# Properties of crystals that contain tungsten: band gaps

Listed here are band gaps for 14 crystals that contain tungsten. The values were obtained from calculations with HSE06@PBE in GPAW 26.7.0. Before these calculations, the structures were relaxed with r2SCAN+D3(BJ). No calculation is involved in the mean atomic mass, which is fixed by the formula.

```
crystal          mean atomic mass (u)  band gap (eV)
W2MoS6 (Cm)                        73           1.48
W2Se3S (Pmc2_1)                   106           1.39
W2SeS3 (Pm)                        90           1.48
W4Se7S (R3m)                      110           1.45
W4Se3S5 (Pm)                       94           1.40
W4Se5S3 (Pm)                      102           1.37
WS2 (P6_3/mmc)                     83           1.47
WS2 (R3m)                          83           1.50
W4Se7S (P3m1)                     110           1.29
W4TeSe6S (Cm)                     114           1.27
WS3 (P4/ncc)                       70           1.40
W2SeS3 (P3m1)                      90           1.40
W4TeSe7 (Pm)                      118           1.35
W3TeSe2S3 (Cm)                    104           1.18
```

At the top of the range in band gap stands WS2 (R3m) with 1.50 eV. At the bottom stands W3TeSe2S3 with 1.18 eV. In general, the mean atomic mass is lower where the band gap is larger.

Not all crystals follow this pattern. For W2SeS3 (Pm), the band gap is 1.48 eV and thus larger than the 1.40 eV of WS3, while the mean atomic mass of W2SeS3 (Pm) (90 u) is higher than that of WS3 (70 u). Although the band gap is almost equal for W2Se3S (1.39 eV) and WS3 (1.40 eV), the mean atomic mass differs clearly, at 106 u against 70 u. Among the listed crystals, 3 contain tellurium. Their mean band gap is 1.27 eV, compared with 1.42 eV for the rest.